### Lattice parameter a and minimum direct gap of crystals of space group R3m that contain oxygen

The lattice parameter a and minimum direct gap reported here for 8 crystals of space group R3m that contain oxygen are calculated values. I obtained them with SCAN, as implemented in GPAW, and list them in the table.

| crystal | a (Å) | minimum direct gap (eV) |
|---|---|---|
| KCNO | 4.103 | 5.1 |
| SrHfO3 | 5.808 | 4.7 |
| SrZrO3 | 5.841 | 4.4 |
| KNbO3 | 5.659 | 4.0 |
| KPO3 | 5.792 | 3.9 |
| KNO3 | 5.380 | 3.6 |
| KAsCO | 4.928 | 3.5 |
| SrTiO3 | 5.530 | 3.0 |

The lattice parameters a and minimum direct gaps in the table do not vary together in any evident manner. The lattice parameter a ranges from 4.103 Å for KCNO to 5.841 Å for SrZrO3. In the series SrTiO3 5.530 Å, SrZrO3 5.841 Å, SrHfO3 5.808 Å, where only one element changes down a group, the lattice parameter a does not change in one direction throughout. I find a mean lattice parameter a of 5.172 Å for the 5 crystals that contain potassium, and of 5.726 Å for the rest.